# Films that contain cadmium: surface energy, electron affinity, ionisation energy and band gap

This entry records calculated surface energy, electron affinity, ionisation energy and band gap for 14 films that contain cadmium. All values were obtained with PBEsol as implemented in VASP 6.6.1.

| crystal | crystal structure | film | surface energy (J/m²) | electron affinity (eV) | ionisation energy (eV) | band gap (eV) |
|---|---|---|---|---|---|---|
| ZnCdO2(11-20) | P3m1 | 6.8 Å | 0.76 | 4.9 | 5.86 | 0.910 |
| Mg3Cd2O5(010) | Immm | 6.7 Å | 0.75 | 3.5 | 5.13 | 1.656 |
| CdPbS2(100) | Pmn2_1 | 5.8 Å | 0.67 | 4.3 | 5.01 | 0.755 |
| MgCdSe2(11-20) | R-3m | 7.9 Å | 0.61 | 4.5 | 5.07 | 0.553 |
| Al2CdSnSb4(010) | Cm | 11.2 Å | 0.51 | 4.4 | 4.73 | 0.348 |
| CdPb4Te4S(11-20) | R3m | 6.6 Å | 0.44 | 4.3 | 4.53 | 0.234 |
| K2ZnCdBi2(11-20) | P-6m2 | 9.6 Å | 0.36 | 3.2 | 3.86 | 0.625 |
| MnCdTeSe(11-20) | R3m | 8.7 Å | 0.29 | 4.5 | 4.74 | 0.279 |
| Zn3CdHgSe5(100) | Imm2 | 4.1 Å | 0.28 | 3.8 | 5.46 | 1.709 |
| Cd5Te4Se(11-20) | R3m | 9.1 Å | 0.26 | 4.0 | 5.36 | 1.362 |
| Cd3Te2Se(100) | Imm2 | 4.5 Å | 0.24 | 3.5 | 5.48 | 1.969 |
| Cd3HgTe4(010) | Cm | 4.6 Å | 0.20 | 3.4 | 5.47 | 2.057 |
| Na2CdSnTe4(100) | I-42m | 8.2 Å | 0.18 | 4.5 | 5.57 | 1.076 |
| CdHg4Te5(100) | I-4m2 | 4.6 Å | 0.17 | 3.7 | 5.08 | 1.341 |

The band gap ranges from 0.234 eV for CdPb4Te4S(11-20) to 2.057 eV for Cd3HgTe4(010). Crystals with a larger band gap tend to have a higher ionisation energy as well. The tendency does not hold for Mg3Cd2O5(010) and ZnCdO2(11-20). Although the band gap of Mg3Cd2O5(010) is larger (1.656 eV, compared with 0.910 eV), its ionisation energy of 5.13 eV is lower than the 5.86 eV of ZnCdO2(11-20).